### Mean nearest-neighbour distance, minimum optical phonon frequency and formation energy of crystals of space group Cmmm that contain sulfur

Below are 10 crystals of space group Cmmm that contain sulfur. For each, the table gives mean nearest-neighbour distance, minimum optical phonon frequency and formation energy as calculated with PBEsol in the unnamed code.

| crystal | mean nearest-neighbour distance (Å) | min. optical phonon at Γ (cm⁻¹) | formation energy (eV/atom) |
|---|---|---|---|
| Sb4TeSO4 | 2.44 | -92.67 | -0.85 |
| W2MoS9 | 2.32 | -134.34 | -0.08 |
| Cd2SnPbS4 | 2.78 | 44.97 | -0.49 |
| Ta2S5 | 2.37 | -105.65 | -0.67 |
| Bi4TeSO4 | 2.52 | -35.83 | -0.97 |
| TiNbS4 | 2.38 | 52.88 | -1.11 |
| AlWS4 | 2.34 | -137.69 | -0.61 |
| InSbS4 | 2.53 | -89.79 | -0.14 |
| TaNb3S8 | 2.41 | 48.94 | -0.97 |
| La4TeSO4 | 2.57 | 48.14 | -3.07 |

W2MoS9 has the highest formation energy in the table, -0.08 eV/atom. La4TeSO4 has the lowest formation energy, -3.07 eV/atom. A higher formation energy mostly goes with a lower minimum optical phonon frequency in this table. An example that breaks the trend is Cd2SnPbS4, whose formation energy of -0.49 eV/atom is higher than the -0.85 eV/atom of Sb4TeSO4, but whose minimum optical phonon frequency of 44.97 cm⁻¹ is higher than the -92.67 cm⁻¹ of Sb4TeSO4. Split the table by whether the crystals contain tellurium. The 3 that do have a mean formation energy of -1.63 eV/atom. The others average -0.58 eV/atom. In this table, an imaginary frequency is given with a minus sign. A structure with one is not stable as it stands.